## Computed band gap, density and mean nearest-neighbour distance of crystals that contain zinc

This page collects the band gap, density and mean nearest-neighbour distance of 15 crystals that contain zinc, as calculated with rSCAN in VASP. The mean atomic mass is not a calculated result. It follows directly from the chemical formula.

| crystal | structure | mean atomic mass (u) | band gap (eV) | density (g/cm³) | mean nearest-neighbour distance (Å) |
|---|---|---|---|---|---|
| ZnAl2O4 | spinel | 26 | 4.8 | 4.64 | 1.914 |
| ZnF2 | rutile | 34 | 4.2 | 4.97 | 2.013 |
| ZnO | wurtzite | 41 | 1.2 | 5.71 | 1.972 |
| ZnCd2F6 | P-3m1 | 45 | 3.5 | 6.13 | 2.207 |
| ZnS | P6_3mc | 49 | 2.7 | 4.15 | 2.329 |
| ZnCdO2 | P4/mmm | 52 | 0.0 | 7.48 | 2.265 |
| MgZn3Se2S2 | P3m1 | 55 | 2.1 | 4.20 | 2.401 |
| ZnSe | P6_3mc | 72 | 1.9 | 5.28 | 2.452 |
| ZnSe | P4_2/mnm | 72 | 2.0 | 5.02 | 2.429 |
| MgZnAg2 | Heusler | 76 | 0.0 | 7.68 | 2.778 |
| YZn | CsCl type | 77 | 0.0 | 5.66 | 3.086 |
| BaZn2As2 | I4/mmm | 84 | 0.0 | 6.03 | 2.740 |
| Zn3Au | Cu3Au type | 98 | 0.0 | 10.98 | 2.759 |
| LaZn | CsCl type | 102 | 0.0 | 6.44 | 3.246 |
| ZnRe | CsCl type | 126 | 0.0 | 15.21 | 2.613 |

The band gap and the mean atomic mass run roughly against each other in this table, in that a larger band gap usually comes with a lower mean atomic mass. Comparing MgZn3Se2S2 and ZnO shows an exception. The band gap is larger for MgZn3Se2S2 (2.1 eV) than for ZnO (1.2 eV). The mean atomic mass, however, is higher for MgZn3Se2S2 (55 u) than for ZnO (41 u).